# Calculated change in volume per atom, distance to the site's neighbours and density of states near the Fermi level for point defects in crystals that contain niobium

The table below lists the change in volume per atom, distance to the site's neighbours and density of states near the Fermi level of 8 point defects in crystals that contain niobium, calculated with PBEsol in SIESTA 5.4.2.

```
crystal     crystal structure   defect  change in volume (%)  mean distance to neighbours (Å)  DOS within 0.4 eV of the Fermi level (states/eV per atom)
BaSrNb2O6              P4/mmm  8.33% F                  1.37                             2.15                                                       0.26
NbVCO                     R3m  14.3% P                  3.44                             2.40                                                       0.51
Nb3Te                   Pm-3n   25% Se                 −1.79                             2.89                                                       0.55
NbN                 NiAs type    25% F                  8.36                             2.53                                                       0.54
Ti2NbN3                  Pmmm  8.33% C                  0.47                             2.11                                                       0.42
Hf2Ta2NbC5               R-3m    20% B                  1.63                             2.28                                                       0.28
ZrNbCN                    R3m  14.3% S                  3.36                             2.46                                                       0.33
ZrTa2Nb3N6               Amm2  8.33% O                  0.33                             2.26                                                       0.25
```

At the top of the range for change in volume per atom was NbN with 25% F with 8.36 %. At the bottom was Nb3Te with 25% Se with −1.79 %. No clear trend linked the change in volume per atom to the distance to the site's neighbours in this set of crystals.